# Table of density and band gap for crystals of space group P-43m

I calculated the density and band gap of 11 crystals of space group P-43m with PBEsol, using VASP 6.6.1, and put the results in the table below.

| crystal | density (g/cm³) | band gap (eV) |
|---|---|---|
| Cs4SnTe4 | 4.4 | 1.2 |
| GaIn3Bi4 | 7.1 | 0.0 |
| HgPb3Se4 | 6.5 | 0.0 |
| Ba4Cl5F3 | 3.9 | 5.5 |
| Na3LiBr4 | 2.6 | 4.2 |
| Na3LiCl4 | 1.7 | 4.9 |
| In4Bi3Sb | 6.8 | 0.0 |
| Na2Cd3Te4 | 4.9 | 0.9 |
| NaLi7O4 | 2.1 | 4.5 |
| Na3LiI4 | 3.0 | 3.8 |
| Sc2Hg3Sb4 | 7.0 | 0.3 |

I get the highest density for GaIn3Bi4, 7.1 g/cm³, and the lowest density for Na3LiCl4, 1.7 g/cm³. In general, the band gap goes down as the density goes up. Where the density is higher, the band gap tends to be smaller. One case that doesn't fit is Ba4Cl5F3 compared with Na3LiBr4. The density of Ba4Cl5F3 is 3.9 g/cm³ and that of Na3LiBr4 is 2.6 g/cm³, but the band gap of Ba4Cl5F3 (5.5 eV) is larger than the 4.2 eV of Na3LiBr4.